## Calculated density of states near the Fermi level, volume per atom and formation energy for crystals of the CsCl type

We calculated the density of states near the Fermi level, volume per atom and formation energy of 8 crystals of the CsCl type with MS2, using VASP 6.6.1. The results are collected in the table. The mean atomic mass was not a result of the calculations. It follows from the formula.

\begin{tabular}{lrrrr}
\hline
crystal & mean atomic mass (u) & DOS within 0.2 eV of the Fermi level (states/eV per atom) & volume per atom (Å³) & formation energy (eV/atom) \\
\hline
OsSi & 109 & 0.13 & 12.6 & -0.254 \\
MnHg & 128 & 0.48 & 17.7 & 0.096 \\
MnZn & 60 & 0.37 & 12.8 & 0.007 \\
WSi & 106 & 1.08 & 13.8 & 0.250 \\
AlRu & 64 & 0.78 & 13.2 & -0.659 \\
FePd & 81 & 0.96 & 13.7 & 0.000 \\
AgRu & 104 & 1.44 & 15.0 & 0.930 \\
MnAl & 41 & 0.76 & 12.5 & -0.255 \\
\hline
\end{tabular}

As a tendency, a higher formation energy went with a larger volume per atom in this table. Comparing OsSi with AlRu gave an exception. OsSi had a higher formation energy, -0.254 eV/atom against -0.659 eV/atom, and still a volume per atom that was smaller, 12.6 Å³ against 13.2 Å³.